# Crystals of space group P4mm: calculated basal-plane Drude plasma energy and lattice parameter a

The table lists basal-plane Drude plasma energy and lattice parameter a for 9 crystals of space group P4mm, all calculated at the r2SCAN level with the unnamed plane-wave code.

| crystal | basal-plane Drude plasma energy (eV) | a (Å) |
|---|---|---|
| Cu2AgPt | 7.0 | 2.8145 |
| AlRhRuW | 6.2 | 2.8655 |
| TaNbRu3W | 5.4 | 2.9905 |
| TiCuIrW | 3.9 | 3.1463 |
| Ti2CuRu | 3.8 | 3.1631 |
| TaCuW2 | 3.5 | 3.2191 |
| TiTaAlW | 3.1 | 3.2813 |
| TaV2MoGe2 | 4.2 | 3.5688 |
| Ni2Pt2SiGe | 3.8 | 3.5927 |

- Of all entries, Cu2AgPt has the highest basal-plane Drude plasma energy (7.0 eV) and TiTaAlW the lowest (3.1 eV).
- Sorting by basal-plane Drude plasma energy puts the crystals roughly, but not strictly, in order of falling lattice parameter a.
- Not every pair fits. TaV2MoGe2 has 4.2 eV for the basal-plane Drude plasma energy and Ti2CuRu has 3.8 eV, but the lattice parameter a of TaV2MoGe2 (3.5688 Å) is larger than that of Ti2CuRu (3.1631 Å).
- Mean basal-plane Drude plasma energy: 3.6 eV for the 3 crystals that contain titanium, 5.0 eV for all others.